Crystals of space group P6_3/mmc, calculated mean nearest-neighbour distance, minimum optical phonon frequency, density and maximum zone-centre phonon frequency without LO shift

For 12 crystals of space group P6_3/mmc, the mean nearest-neighbour distance, minimum optical phonon frequency, density and maximum zone-centre phonon frequency without LO shift were calculated with MACE-MPA-0 in MACE 0.3.16. The values are given below.

```
crystal  mean nearest-neighbour distance (Å)  min. optical phonon at Γ (cm⁻¹)  density (g/cm³)  max. phonon at Γ, no LO shift (cm⁻¹)
RbYTe2                                 3.262                             25.0            4.670                                   185
KPbAs                                  3.168                            -51.1            4.961                                   111
Na2MgSn                                3.104                             46.1            2.846                                   215
CdAuSn                                 2.964                             17.9           10.512                                   121
CaAuAs                                 2.792                             33.1            7.600                                   182
BaMnS3                                 2.550                             45.1            4.341                                   303
Nb2SiAs                                2.546                            103.7            6.915                                   359
Zr2TiN                                 2.479                             21.7            5.961                                   441
V3AlC2                                 2.132                             80.1            5.158                                   599
InCuO2                                 1.947                             33.0            6.065                                   638
MnBeN2                                 1.934                           -220.7            5.224                                   638
GaCuO2                                 1.909                             46.9            5.978                                   663
```

A tendency is seen for the mean nearest-neighbour distance to be smaller in crystals whose maximum zone-centre phonon frequency without LO shift is higher. Against the tendency, the mean nearest-neighbour distance of RbYTe2 is larger than that of CdAuSn (3.262 Å against 2.964 Å), although RbYTe2 has the higher maximum zone-centre phonon frequency without LO shift (185 cm⁻¹ against 121 cm⁻¹). An exception is also observed between Na2MgSn and CaAuAs. With maximum zone-centre phonon frequency without LO shift values of 215 cm⁻¹ and 182 cm⁻¹, the higher maximum zone-centre phonon frequency without LO shift belongs to Na2MgSn. However, the mean nearest-neighbour distance of Na2MgSn (3.104 Å) is larger than that of CaAuAs (2.792 Å). Mean maximum zone-centre phonon frequency without LO shift: 217 cm⁻¹ for the 3 crystals that contain arsenic, 423 cm⁻¹ for all others. A negative value in the phonon frequency table is to be read as an imaginary frequency. This means the structure is not stable as given.